This table gives calculated density and transverse speed of sound for 6 crystals of space group Pmm2. The method is PBE+D3(BJ), and the program is CP2K.

| crystal | density (g/cm³) | transverse speed of sound (km/s) |
|---|---|---|
| AlInAsP | 4.253 | 2.88 |
| Al4BiSb3 | 4.742 | 2.47 |
| GaInSbP | 5.132 | 2.39 |
| Cd3HgSe2S2 | 5.815 | 1.56 |
| AlInSbAs | 4.883 | 2.39 |
| Al4SbAs3 | 3.882 | 3.12 |

Crystals with a higher density mostly have a lower transverse speed of sound.